# Calculated effective hole mass and minimum direct gap of crystals that contain aluminium

We report the effective hole mass and minimum direct gap of 9 crystals that contain aluminium. The values were obtained from PBE calculations in GPAW 26.7.0. Before these calculations, the structures were relaxed with PBEsol, which is a different method. Unlike the other columns, the mean atomic mass was not calculated but taken from the formula.

```
crystal      structure  hole mass (mₑ)  minimum direct gap (eV)  mean atomic mass (u)
Al3GaSb2As2       Pmm2            0.15                     0.55                    68
Al3InSbAs3        Ima2            0.20                     0.64                    68
Al2Ga2Bi2S9       Pbam            1.94                     1.28                    60
Al5InAs6          Pmm2            0.37                     1.30                    58
AlGa2As2P           Pm            0.17                     1.23                    58
AlGa2AsP2           Cm            0.22                     1.69                    51
LaScAl2O6        Fm-3m            0.72                     1.81                    33
AlP           wurtzite            0.45                     2.41                    29
ScAlN2           P-4m2            1.91                     2.92                    25
```

The effective hole mass mostly increases with the minimum direct gap, so a larger minimum direct gap usually means a larger effective hole mass. The tendency does not hold for AlP and Al2Ga2Bi2S9. Although AlP has a larger minimum direct gap, 2.41 eV compared with 1.28 eV, its effective hole mass of 0.45 mₑ is smaller than the 1.94 mₑ of Al2Ga2Bi2S9. The mean effective hole mass is 0.22 mₑ among the 5 crystals that contain arsenic and 1.25 mₑ among the others. With minimum direct gap values of 1.28 eV and 1.30 eV, Al2Ga2Bi2S9 and Al5InAs6 are close in minimum direct gap. Their effective hole mass values, 1.94 mₑ and 0.37 mₑ, are clearly apart. Calculations of this kind do not show whether all of these crystals can be made. Some of them exist only on paper.